# Data on electron affinity, ionisation energy and minimum direct gap for films with (11-20) faces that contain hydrogen

Using VASP 6.6.1 with PBE, we calculated the electron affinity, ionisation energy and minimum direct gap of 6 films with (11-20) faces that contain hydrogen, and the results are collected in the table. Geometries come from an earlier relaxation with PBEsol.

| crystal | crystal structure | film | electron affinity (eV) | ionisation energy (eV) | minimum direct gap (eV) |
|---|---|---|---|---|---|
| Y2H2C(11-20) | P-3m1 | 7.3 Å | 2.26 | 2.4 | 0.2 |
| Sr2PH(11-20) | P3m1 | 8.8 Å | 1.90 | 3.3 | 1.4 |
| BaAlSiH(11-20) | P3m1 | 10.8 Å | 3.21 | 3.7 | 0.8 |
| Na2HCl(11-20) | R-3m | 3.7 Å | 1.40 | 4.9 | 3.5 |
| AgHF2(11-20) | R-3m | 9.3 Å | 3.98 | 5.8 | 1.8 |
| AlH3(11-20) | R-3c | 8.8 Å | 4.31 | 6.5 | 2.6 |

Minimum direct gap and ionisation energy tend to rise together here: where the minimum direct gap is larger, the ionisation energy is usually higher too. Sr2PH(11-20) and BaAlSiH(11-20) run against this tendency: Sr2PH(11-20) has the larger minimum direct gap of the two (1.4 eV against 0.8 eV), yet its ionisation energy is lower (3.3 eV against 3.7 eV). Values of minimum direct gap range from 0.2 eV for Y2H2C(11-20) up to 3.5 eV for Na2HCl(11-20).